Minimum direct gaps for a set of crystals that contain phosphorus

This table holds calculated minimum direct gaps for 16 crystals that contain phosphorus. The calculations used PW91 and were run in GPAW 26.7.0. Structures were taken from an earlier relaxation with PBE. Unlike the other columns, the mean atomic mass follows directly from the formula.

```json
[
  {"crystal": "Tl3PBr6", "structure": "Fm-3m", "mean atomic mass (u)": 112.4, "minimum direct gap (eV)": 0.66},
  {"crystal": "K2Pb2SbP", "structure": "P3m1", "mean atomic mass (u)": 107.6, "minimum direct gap (eV)": 0.30},
  {"crystal": "SnPTe3", "structure": "P2_1/c", "mean atomic mass (u)": 106.5, "minimum direct gap (eV)": 0.60},
  {"crystal": "BaCu2PI", "structure": "I4mm", "mean atomic mass (u)": 84.5, "minimum direct gap (eV)": 0.66},
  {"crystal": "Ga6As5P", "structure": "P3m1", "mean atomic mass (u)": 68.7, "minimum direct gap (eV)": 0.33},
  {"crystal": "AlIn2AsP2", "structure": "P3m1", "mean atomic mass (u)": 65.6, "minimum direct gap (eV)": 0.79},
  {"crystal": "Ga4AsP3", "structure": "Cm", "mean atomic mass (u)": 55.8, "minimum direct gap (eV)": 1.14},
  {"crystal": "Ga6AsP5", "structure": "P3m1", "mean atomic mass (u)": 54.0, "minimum direct gap (eV)": 0.96},
  {"crystal": "Al3Ga2As2P3", "structure": "Imm2", "mean atomic mass (u)": 46.3, "minimum direct gap (eV)": 1.64},
  {"crystal": "CuP2", "structure": "P2_1/c", "mean atomic mass (u)": 41.8, "minimum direct gap (eV)": 0.87},
  {"crystal": "PIF4", "structure": "P4/nmm", "mean atomic mass (u)": 39.0, "minimum direct gap (eV)": 1.96},
  {"crystal": "Al6Ga2P7N", "structure": "Cm", "mean atomic mass (u)": 33.3, "minimum direct gap (eV)": 0.61},
  {"crystal": "PBrF4", "structure": "P4/nmm", "mean atomic mass (u)": 31.1, "minimum direct gap (eV)": 2.26},
  {"crystal": "AlP", "structure": "wurtzite", "mean atomic mass (u)": 29.0, "minimum direct gap (eV)": 2.39},
  {"crystal": "Al3As2PO12", "structure": "C2", "mean atomic mass (u)": 25.2, "minimum direct gap (eV)": 4.22},
  {"crystal": "B6PN5", "structure": "Cm", "mean atomic mass (u)": 13.8, "minimum direct gap (eV)": 2.13}
]
```

Where the mean atomic mass is higher, the minimum direct gap is mostly smaller. The tendency does not hold for Ga4AsP3 and Al6Ga2P7N. Here Ga4AsP3 has the higher mean atomic mass, 55.8 u against 33.3 u, but a larger minimum direct gap, 1.14 eV against 0.61 eV. The minimum direct gap ranges from 0.30 eV for K2Pb2SbP to 4.22 eV for Al3As2PO12.